The table holds 12 crystals of space group R3c with their Young's modulus and elastic constant C13, all calculated with PBEsol using VASP 6.6.1.

<table>
<tr><th>crystal</th><th>Young's modulus (GPa)</th><th>C13 (GPa)</th></tr>
<tr><td>HfZnO3</td><td>208.7</td><td>129</td></tr>
<tr><td>AlGaO3</td><td>313.1</td><td>123</td></tr>
<tr><td>LiNbO3</td><td>169.1</td><td>72</td></tr>
<tr><td>Na3AsS3</td><td>34.3</td><td>16</td></tr>
<tr><td>MgSiO3</td><td>369.2</td><td>117</td></tr>
<tr><td>YInO3</td><td>152.0</td><td>104</td></tr>
<tr><td>AlInS3</td><td>102.5</td><td>52</td></tr>
<tr><td>MgTiO3</td><td>218.8</td><td>100</td></tr>
<tr><td>LiBiO3</td><td>162.5</td><td>63</td></tr>
<tr><td>AlGaS3</td><td>116.4</td><td>56</td></tr>
<tr><td>LiOsO3</td><td>225.6</td><td>144</td></tr>
<tr><td>AlGaSe3</td><td>83.6</td><td>45</td></tr>
</table>

The Young's modulus runs from 34.3 GPa for Na3AsS3 up to 369.2 GPa for MgSiO3. Where the elastic constant C13 is higher, the Young's modulus is usually higher too. The rule is not strict. I note HfZnO3 as an exception. Against MgSiO3, it has the higher elastic constant C13 (129 GPa against 117 GPa), while its Young's modulus is lower (208.7 GPa against 369.2 GPa). I split the table: the 8 crystals that contain oxygen average 227.4 GPa in Young's modulus, the remaining ones 84.2 GPa.